# Computed change in volume per atom and distance to the site's neighbours for point defects in crystals that contain selenium

The following table gives the change in volume per atom and distance to the site's neighbours of 18 point defects in crystals that contain selenium, as calculated with SevenNet-0+D3(BJ) in SevenNet.

| crystal | crystal structure | defect | change in volume (%) | mean distance to neighbours (Å) |
|---|---|---|---|---|
| GaIn3Se4 | P3m1 | 16.7% Ge | -2.48 | 2.53 |
| Cd8Se3S5 | P3m1 | 12.5% Al | -2.85 | 2.49 |
| ZrHf2Se6 | P-3m1 | 16.7% P | -1.85 | 2.59 |
| Se | P3_221 | 3.7% P | -0.71 | 2.32 |
| W2Se3S | C2/m | 16.7% Cl | -0.71 | 2.54 |
| AlGaSeS | P3m1 | Ge-doped, cell of 32 atoms | -0.22 | 2.38 |
| GaInSe2 | R3m | Co-doped, cell of 28 atoms | -2.36 | 2.32 |
| Ga8Te4Se3S | P3m1 | 3.12% Zn | -0.14 | 2.57 |
| Cd6Se5S | Cm | 10% Cl | 0.08 | 2.77 |
| W3Se2S4 | Cm | 8.33% Cl | 0.81 | 2.51 |
| W4Se5S3 | P3m1 | 20% Cl | -0.91 | 2.52 |
| InSe | P6_3/mmc | Ge-doped, cell of 32 atoms | -1.39 | 2.57 |
| ZnSe2 | Pa-3 | Sb-doped, cell of 24 atoms | 0.84 | 2.66 |
| GaIn3Se3S | P3m1 | Te-doped, cell of 32 atoms | 2.09 | 2.81 |
| Mo4SeS7 | P3m1 | 14.3% As | 1.98 | 2.60 |
| TiSn2Se6 | P-3m1 | Bi-doped, cell of 36 atoms | 0.93 | 2.84 |
| Ga3InSe3S | P3m1 | 8.33% Cl | -0.71 | 2.54 |
| GaIn3Se2S2 | P3m1 | 12.5% I | 2.25 | 2.94 |

Crystals with a larger change in volume per atom generally also had a larger distance to the site's neighbours. This did not hold for W3Se2S4 with 8.33% Cl and ZrHf2Se6 with 16.7% P. The change in volume per atom of W3Se2S4 with 8.33% Cl, 0.81 %, exceeded that of ZrHf2Se6 with 16.7% P, -1.85 %, but the distance to the site's neighbours of W3Se2S4 with 8.33% Cl was smaller, at 2.51 Å against 2.59 Å.